Calculated values of the density and lattice parameter a for 10 crystals of the NiAs type are summarized below. The calculations used PET-OMAD-S as implemented in UPET. The column for the mean atomic mass is derived from the formula rather than from the calculations.

<table>
<tr><th>crystal</th><th>mean atomic mass (u)</th><th>density (g/cm³)</th><th>a (Å)</th></tr>
<tr><td>MgO</td><td>20.2</td><td>3.502</td><td>2.9358</td></tr>
<tr><td>AlP</td><td>29.0</td><td>3.028</td><td>3.5819</td></tr>
<tr><td>PdGe</td><td>89.5</td><td>9.003</td><td>3.7138</td></tr>
<tr><td>LiBr</td><td>43.4</td><td>3.654</td><td>3.7900</td></tr>
<tr><td>GeSn</td><td>95.7</td><td>6.736</td><td>3.9548</td></tr>
<tr><td>CuSn</td><td>91.1</td><td>8.293</td><td>4.1146</td></tr>
<tr><td>AuSn</td><td>157.8</td><td>11.654</td><td>4.3260</td></tr>
<tr><td>AgSn</td><td>113.3</td><td>8.367</td><td>4.3394</td></tr>
<tr><td>CuBi</td><td>136.3</td><td>10.920</td><td>4.3408</td></tr>
<tr><td>PtBi</td><td>202.0</td><td>14.854</td><td>4.3575</td></tr>
</table>

As a rule, though not without exceptions, the crystals with the higher mean atomic masses also show the larger lattice parameters a. An example that departs from the trend is PdGe. Its mean atomic mass of 89.5 u lies above the 43.4 u of LiBr, yet its lattice parameter a is smaller: 3.7138 Å against 3.7900 Å. The values of the lattice parameter a span a range between MgO, at 2.9358 Å, and PtBi, at 4.3575 Å. In the series CuSn 4.1146 Å, AgSn 4.3394 Å, AuSn 4.3260 Å, only one element changes, moving down a group of the periodic table, but the lattice parameter a does not change in one direction throughout. A mean lattice parameter a of 4.1837 Å is found for the 4 crystals that contain tin, compared with 3.7866 Å for the rest.